Calculated work function and surface energy for films with (001) faces

The work function and surface energy tabulated here were calculated for 17 films with (001) faces. The calculations used LDA and were run in CP2K 2026.2.

| crystal | crystal structure | film | work function (eV) | surface energy (J/m²) |
|---|---|---|---|---|
| TiN(001) | rock salt | 8.5 Å | 3.111 | 1.818 |
| CoSi(001) | P2_13 | 8.8 Å | 4.755 | 2.363 |
| NiSi(001) | P2_13 | 11.2 Å | 4.848 | 1.129 |
| Ni(001) | fcc | 5.2 Å | 5.110 | 2.939 |
| MnSe(001) | rock salt | 12.8 Å | 3.902 | 0.576 |
| CoGe(001) | P2_13 | 7.0 Å | 4.518 | 1.699 |
| Ti2N(001) | I4_1/amd | 6.5 Å | 3.736 | 2.354 |
| GeSb(001) | rock salt | 11.4 Å | 4.840 | 0.453 |
| VSi2(001) | Fddd | 6.2 Å | 4.626 | 2.456 |
| Al(001) | fcc | 6.1 Å | 4.426 | 1.134 |
| CuSe2(001) | Pa-3 | 9.1 Å | 5.187 | 0.393 |
| Cu(001) | fcc | 10.7 Å | 4.954 | 1.948 |
| NiB(001) | Cmcm | 7.4 Å | 5.372 | 3.094 |
| TiSi(001) | Pnma | 9.9 Å | 4.217 | 2.867 |
| TiSiGe(001) | C2/c | 10.9 Å | 3.996 | 2.051 |
| TiSi2(001) | Cmcm | 9.0 Å | 4.725 | 1.973 |
| ZrB12(001) | Fm-3m | 7.4 Å | 5.599 | 4.217 |

In terms of surface energy, ZrB12(001) (4.217 J/m²) and CuSe2(001) (0.393 J/m²) mark the two ends of the range. No clear relationship between the surface energy and the work function emerges from this table. Although the surface energy of CoSi(001) (2.363 J/m²) is close to that of Ti2N(001) (2.354 J/m²), their work functions differ markedly: 4.755 eV against 3.736 eV.